For this exercise we calculated the net spin moment per atom and band gap on the k-point mesh of 8 crystals that contain mercury with r2SCAN, using VASP 6.6.1, and collected the results in the table. Keep in mind that the geometries come from a PBE+U relaxation carried out beforehand. A gap below 0.1 eV counts as zero. The mean atomic mass is included for comparison. It is taken from the formula and does not depend on the calculations.

| crystal | structure | net moment per atom (μB) | mean atomic mass (u) | gap on the k-point mesh (eV) |
|---|---|---|---|---|
| RbMnHg3F9 | P-6c2 | 0.000 | 65.2 | 0.23 |
| Li2Mn6HgO12 | P-3 | 0.988 | 35.1 | 0.00 |
| MnHg2F4 | Pbam | 0.000 | 76.0 | 1.00 |
| MnHg2As2O9 | I4cm | 0.214 | 53.6 | 0.29 |
| MnCuHgO4 | Cmcm | 0.484 | 54.7 | 0.00 |
| MnHg2F6 | P4_2/mnm | 0.554 | 63.3 | 0.00 |
| Fe4Hg3O6F6 | I-42m | 0.000 | 54.5 | 0.24 |
| MnHgF3 | Cmcm | 0.869 | 62.5 | 0.00 |

In most cases, the crystal with the larger net spin moment per atom has the smaller band gap on the k-point mesh. Compare MnHg2As2O9 with RbMnHg3F9. Although MnHg2As2O9 has the larger net spin moment per atom of the two (0.214 μB against 0.000 μB), its band gap on the k-point mesh of 0.29 eV is larger than the 0.23 eV of RbMnHg3F9.